### Crystals that contain titanium and their calculated elastic constant C11, bulk modulus and elastic constant C13

The elastic constant C11, bulk modulus and elastic constant C13 given below for 8 crystals that contain titanium come from calculations with PET-OMAD-S in UPET 0.3.1.

```
crystal	C11 (GPa)	bulk modulus (GPa)	C13 (GPa)
TiIn (P4/mmm)	174.52	98	71
Ti2ZnCuSi4 (P-4m2)	227.43	128	79
Ti3Nb3Al2C4 (P3m1)	316.63	169	104
Ti3V3Al2C4 (P3m1)	327.72	171	101
ZrTiNbN3 (P3m1)	422.95	265	216
Ti2Mo2CN3 (R3m)	446.22	284	220
HfTi5CN5 (P3m1)	465.59	257	172
HfTi2Mo3N6 (P3m1)	473.13	301	215
```

Across the table, the bulk modulus ranges from 98 GPa for TiIn to 301 GPa for HfTi2Mo3N6. On the whole, crystals with a higher elastic constant C11 also tend to have a higher bulk modulus, although the trend is not without exceptions. HfTi5CN5 and ZrTiNbN3 run against this tendency. Although the elastic constant C11 of HfTi5CN5 is higher, 465.59 GPa as against 422.95 GPa, its bulk modulus (257 GPa) is lower than that of ZrTiNbN3 (265 GPa). Taken as a group, the 4 crystals that contain nitrogen average 277 GPa in bulk modulus, against 142 GPa for all other entries.